## Substitution energy, change in volume per atom and density of states near the Fermi level across lithium-doped crystals

The numbers below are calculated, not measured: substitution energy, change in volume per atom and density of states near the Fermi level for 9 lithium-doped crystals, obtained with PBEsol in VASP.

| crystal | crystal structure | defect | substitution energy (eV) | change in volume (%) | DOS within 0.4 eV of the Fermi level (states/eV per atom) |
|---|---|---|---|---|---|
| CoNi3Si8 | Cmmm | Li-doped, cell of 24 atoms | 2.737 | 1.571 | 0.24 |
| Al2Cu | P-3m1 | Li-doped, +2% biaxial strain in the (0001) plane, cell of 27 atoms | 0.133 | 0.721 | 0.31 |
| Cu | fcc | Li-doped, cell of 27 atoms | -0.073 | 0.013 | 0.29 |
| Na2Ti2Sb2O | I4/mmm | Li-doped, cell of 35 atoms | -0.209 | -0.242 | 0.49 |
| Mg6GaCu | Amm2 | Li-doped, cell of 32 atoms | -0.306 | -0.254 | 0.33 |
| Zn7Mo | Fm-3m | Li-doped, cell of 32 atoms | -1.182 | -0.369 | 0.25 |
| In4CuAg | I422 | Li-doped, cell of 24 atoms | -0.410 | -0.746 | 0.37 |
| GeSb2Te4 | R-3m | Li-doped, cell of 28 atoms | -1.047 | -0.845 | 0.42 |
| Al5Cd2 | I4/mmm | Li-doped, cell of 35 atoms | -0.865 | -1.269 | 0.37 |

Looking down the columns, crystals with a larger change in volume per atom usually also show a higher substitution energy. For Li-doped Zn7Mo and Li-doped Al5Cd2, the change in volume per atom is -0.369 % and -1.269 %, and the substitution energy is -1.182 eV and -0.865 eV. Here the crystal with the larger change in volume per atom has the lower substitution energy, against the tendency. If you sort by substitution energy, Li-doped CoNi3Si8 comes out on top with 2.737 eV and Li-doped Zn7Mo at the bottom with -1.182 eV. These are neutral defects, with energies given for exchange of atoms with the pure elements.